### Calculated formation energies for crystals of three elements

The table below lists the formation energies of 10 crystals of three elements, calculated with PET-OMat-S in UPET. The mean atomic mass needs no calculation, since the formula alone fixes it.

```
crystal,formation energy (eV/atom),mean atomic mass (u)
ZnHg2Te3 (I2_12_12_1),-0.16,141.6
CuAuSn2 (P-3m1),-0.13,124.5
CuAuBr2 (R-3m),-0.04,105.1
Al2PtRh (P4/mmm),-1.00,88.0
CuBiS2 (Amm2),-0.11,84.2
Hf3Ti2N5 (Immm),-1.78,70.1
AlCuAg (P3m1),-0.02,66.1
GaInP2 (Pmmn),-0.03,61.6
ScGa5N6 (Cm),-0.68,39.8
LiTi2S4 (spinel),-1.37,33.0
```

No clear link between the mean atomic mass and the formation energy shows up in these results. Splitting the table helps here: 4 crystals contain copper, with a mean formation energy of -0.07 eV/atom, against -0.84 eV/atom for the others.